Here are 8 crystals that contain aluminium with their volume per atom, density and formation energy. Every value was computed with PBEsol, and the runs were done in Quantum ESPRESSO.

```
crystal	structure	volume per atom (Å³)	density (g/cm³)	formation energy (eV/atom)
AlGa4P4N	Cm	18.04	4.08	-0.4161
TiNbAl6	P4/mmm	15.58	4.03	-0.4215
Al2SnC2	P-3m1	13.69	4.77	0.3786
Al5Ga5C6N2	P3m1	11.70	4.60	-0.0528
La4AlGa3O12	R-3	11.49	7.11	-2.9356
AlGa5N6	P31m	11.23	5.66	-0.7558
GaAlN2	Cm	10.93	4.74	-1.0477
AlInO3	I4/mcm	9.90	6.37	-2.2027
```

The formation energy spans from -2.9356 eV/atom for La4AlGa3O12 up to 0.3786 eV/atom for Al2SnC2. Crystals with a larger volume per atom mostly have a higher formation energy as well, though the trend is not strict. Not every crystal fits, though. AlGa4P4N has a volume per atom of 18.04 Å³ against 13.69 Å³ for Al2SnC2, but its formation energy, at -0.4161 eV/atom, is lower than the 0.3786 eV/atom of Al2SnC2. A nearly equal volume per atom, 11.70 Å³ for Al5Ga5C6N2 and 11.49 Å³ for La4AlGa3O12, does not mean a similar formation energy: here it is -0.0528 eV/atom against -2.9356 eV/atom.